**Calculated maximum gap near the Fermi level and change in volume per atom of point defects in crystals that contain aluminium**

The table below gives the maximum gap near the Fermi level and change in volume per atom of 6 point defects in crystals that contain aluminium, as calculated with revTPSS in VASP 6.6.1.

```
crystal      crystal structure                                                            defect  max. gap near the Fermi level (eV)  change in volume (%)
AlBN2                     C222  O-doped, +3% biaxial strain in the (110) plane, cell of 32 atoms                                 2.3                  0.63
AlAgO2                P6_3/mmc                                                            25% As                                 0.8                  5.69
Al3Ga2As3P2                 Cm                                                          16.7% Si                                 1.3                 −0.96
Al5AsP4                    R3m                                                          6.67% Ge                                 1.1                  0.06
Al5InSb6                  C222                                        Hg-doped, cell of 24 atoms                                 0.9                  0.93
Al3Ga3AsP5                  P1                                        Pb-doped, cell of 36 atoms                                 1.1                  2.47
```

The maximum gap near the Fermi level and the change in volume per atom broadly run in opposite directions: the crystals with a larger maximum gap near the Fermi level mostly have a smaller change in volume per atom. An exception is seen with O-doped AlBN2 and Al3Ga2As3P2 with 16.7% Si: O-doped AlBN2 has the larger maximum gap near the Fermi level (2.3 eV against 1.3 eV), yet its change in volume per atom (0.63 %) is larger than that of Al3Ga2As3P2 with 16.7% Si (−0.96 %).